Calculations with PBEsol in VASP 6.6.1 supply the density of states near the Fermi level and change in volume per atom of the 9 point defects in crystals that contain titanium shown below.

| crystal | crystal structure | defect | DOS within 0.4 eV of the Fermi level (states/eV per atom) | change in volume (%) |
|---|---|---|---|---|
| ZrTiSi4 | F222 | 6.25% As | 0.311 | 0.427 |
| HfTi3N2 | Amm2 | C-doped, cell of 24 atoms | 0.514 | 0.745 |
| TiCo2NiSi2 | Pmc2_1 | 12.5% Al | 0.673 | 0.621 |
| HfTiSi2 | Cm | 6.25% Ge | 0.353 | 0.420 |
| Ti2TaAlC2 | P6_3/mmc | 25% Mg | 0.429 | 2.925 |
| Li3Ti4O8 | C2/m | 12.5% Hf | 0.255 | 2.327 |
| Ti3Sb | Pm-3n | Pb-doped, cell of 32 atoms | 1.464 | 0.567 |
| Ti4WC5 | R-3m | 20% S | 0.460 | 9.242 |
| Ti2Ta3Nb2C7 | R3m | 14.3% B | 0.313 | 1.359 |

No clear relation between the change in volume per atom and the density of states near the Fermi level can be discerned in this table. At the upper end of the range in density of states near the Fermi level stands Pb-doped Ti3Sb, with 1.464 states/eV per atom. At the lower end stands Li3Ti4O8 with 12.5% Hf, with 0.255 states/eV per atom.